**Computed Fermi velocity, volume per atom and density of states near the Fermi level for crystals that contain arsenic**

For 10 crystals that contain arsenic, we calculated the Fermi velocity, volume per atom and density of states near the Fermi level. The calculations used PBE+D3(BJ) and were carried out in GPAW 26.7.0.

| crystal | structure | mean Fermi velocity (×10⁵ m/s) | volume per atom (Å³) | DOS within 0.2 eV of the Fermi level (states/eV per atom) |
|---|---|---|---|---|
| SrGeAs2 | P3m1 | 1.953 | 31.182 | 0.650 |
| NbAsI | P3m1 | 3.497 | 23.036 | 0.802 |
| MoAsI | R3m | 3.542 | 21.346 | 0.252 |
| TaAsCl | R3m | 3.755 | 19.242 | 0.518 |
| CdSnAs2 | R3m | 3.768 | 28.314 | 0.178 |
| TaAsI | P3m1 | 4.087 | 23.384 | 0.686 |
| GaInAsN | Pmm2 | 4.561 | 18.978 | 0.216 |
| GaBiAsP | Pmm2 | 5.117 | 27.502 | 0.286 |
| IrAsI | P3m1 | 5.602 | 22.306 | 0.452 |
| AlCuAsI | R3m | 7.191 | 22.560 | 0.356 |

SrGeAs2 has the largest volume per atom in the table. The smallest belongs to GaInAsN. Sorting the crystals by volume per atom does not sort them by Fermi velocity in any recognisable way.